Listed are 10 crystals that contain gallium with their formation energy and refractive index at 589 nm, as calculated by PBEsol in GPAW.

| crystal | structure | formation energy (eV/atom) | refractive index at 589 nm |
|---|---|---|---|
| GaBSbAs | Pmm2 | 0.1801 | 4.43 |
| Ga2Mo3 | P4/mbm | 0.0338 | 3.81 |
| GaAs | wurtzite | -0.2986 | 4.36 |
| AlGaAu2Se4 | I-4 | -0.3659 | 3.10 |
| Li2GaRh | F-43m | -0.4542 | 1.64 |
| GaInAg2S4 | I-42m | -0.4643 | 2.84 |
| Ga2TeS2 | I4_1md | -0.5712 | 3.33 |
| Ga2S3 | Cc | -0.6825 | 2.90 |
| Al3GaTe2Se2S2 | P1 | -0.7038 | 3.10 |
| Li2GaInS4 | I-42m | -0.9864 | 2.63 |

The refractive index at 589 nm is highest for GaBSbAs, with 4.43, and lowest for Li2GaRh, with 1.64. On the whole, the formation energy is higher where the refractive index at 589 nm is higher, although the tendency is not strict. One departure from this is found for Al3GaTe2Se2S2 compared with Li2GaRh. The refractive index at 589 nm is higher for Al3GaTe2Se2S2 (3.10 against 1.64), but the formation energy is lower (-0.7038 eV/atom against -0.4542 eV/atom). For GaBSbAs (4.43) and GaAs (4.36), the refractive index at 589 nm is nearly the same, whereas the formation energy is 0.1801 eV/atom for the former and -0.2986 eV/atom for the latter.